**Surface energy, ionisation energy, electron affinity and band gap for a set of films that contain zirconium**

Calculations with PBEsol in Quantum ESPRESSO provided the surface energy, ionisation energy, electron affinity and band gap of the 9 films that contain zirconium in the table.

| crystal | crystal structure | film | surface energy (J/m²) | ionisation energy (eV) | electron affinity (eV) | band gap (eV) |
|---|---|---|---|---|---|---|
| Zr2HfS6(0001) | P-3m1 | 8.7 Å | 0.8 | 5.2 | 4.794 | 0.394 |
| ZrGeO4(010) | Cmmm | 10.0 Å | 1.3 | 7.0 | 6.290 | 0.675 |
| ZrS2(001) | P2_1/c | 6.2 Å | 0.6 | 6.4 | 5.209 | 1.212 |
| ZrNF(001) | P2_1/c | 7.9 Å | 2.1 | 3.0 | 1.503 | 1.491 |
| Cs2ZrI6(111) | Fm-3m | 20.0 Å | 0.1 | 5.6 | 3.814 | 1.738 |
| BaSrZrTiO6(100) | I-4 | 8.6 Å | 1.1 | 6.0 | 3.150 | 2.832 |
| Sr2ZrHfO6(100) | I4/m | 8.6 Å | 1.3 | 5.9 | 2.227 | 3.694 |
| BaSrZr2O6(100) | I-42m | 5.8 Å | 1.0 | 5.1 | 1.377 | 3.727 |
| Li2ZrF6(10-10) | P-31m | 8.6 Å | 0.3 | 8.8 | 1.962 | 6.853 |

With 6.290 eV, the electron affinity of ZrGeO4(010) is the largest in the set. With 1.377 eV, that of BaSrZr2O6(100) is the smallest. A larger electron affinity is mostly accompanied by a smaller band gap in this table. BaSrZrTiO6(100) and ZrNF(001) do not follow this trend. BaSrZrTiO6(100) has the larger electron affinity (3.150 eV against 1.503 eV), but its band gap is larger (2.832 eV against 1.491 eV). The mean electron affinity is 2.251 eV over the 3 entries that contain strontium and 3.929 eV over all other entries.